**Minimum direct gaps in crystals of space group Pnma, computed values**

Calculated values only: minimum direct gaps of 8 crystals of space group Pnma, obtained with VASP at the SCAN level. The crystal structures were relaxed beforehand with r2SCAN. The mean atomic mass is not a calculated result. It follows directly from the formula.

| crystal | minimum direct gap (eV) | mean atomic mass (u) |
|---|---|---|
| Bi2Se3 | 1.14 | 130.97 |
| Ca2Ge | 0.53 | 50.93 |
| CaCO3 | 5.44 | 20.02 |
| In2Se3 | 1.23 | 93.31 |
| Sb2Se3 | 1.08 | 96.09 |
| As2Se3 | 0.96 | 77.35 |
| TaCuS3 | 0.63 | 68.14 |
| MgGeO2 | 1.42 | 32.23 |

No clear relation between mean atomic mass and minimum direct gap shows up in this table. Between Ca2Ge (0.53 eV) and CaCO3 (5.44 eV) lies the whole spread of minimum direct gap in this table. The minimum direct gap climbs steadily down the group in As2Se3 0.96 eV, Sb2Se3 1.08 eV, Bi2Se3 1.14 eV.